## The maximum zone-centre phonon frequency without LO shift, elastic constant C12 and elastic constant C13 of crystals that contain copper

We collect here the maximum zone-centre phonon frequency without LO shift, elastic constant C12 and elastic constant C13 of 11 crystals that contain copper. MACE-MPA-0 calculations in MACE provide every value.

\begin{tabular}{lrrrr}
\hline
crystal & structure & max. phonon at Γ, no LO shift (cm⁻¹) & C12 (GPa) & C13 (GPa) \\
\hline
CoCu2Ag3Sn6 & P-3m1 & 208 & 64 & 47.23 \\
NaCu3O2 & R-3m & 629 & 74 & 58.87 \\
In5Cu6Ag & P3m1 & 203 & 58 & 55.97 \\
CoNi2Cu & P3m1 & 273 & 152 & 91.62 \\
CuRu5 & P-6m2 & 224 & 175 & 161.07 \\
TiGaNiCu & P4mm & 227 & 121 & 105.38 \\
Co2Cu & P-6m2 & 249 & 153 & 81.14 \\
ScGaCu2O4 & P-3m1 & 680 & 77 & 89.39 \\
Al2Ni2Cu & P3m1 & 362 & 102 & 64.11 \\
Co2Cu2Ru & I4/mmm & 245 & 138 & 148.04 \\
Cu4SiP10 & R3m & 412 & 46 & 46.62 \\
\hline
\end{tabular}

In5Cu6Ag has the lowest maximum zone-centre phonon frequency without LO shift of the set and ScGaCu2O4 the highest, with 203 cm⁻¹ and 680 cm⁻¹. We find no clear connection between the elastic constant C12 and the maximum zone-centre phonon frequency without LO shift among these crystals. Of the crystals in the table, 4 contain cobalt. Their mean maximum zone-centre phonon frequency without LO shift is 244 cm⁻¹, against 391 cm⁻¹ for the remainder.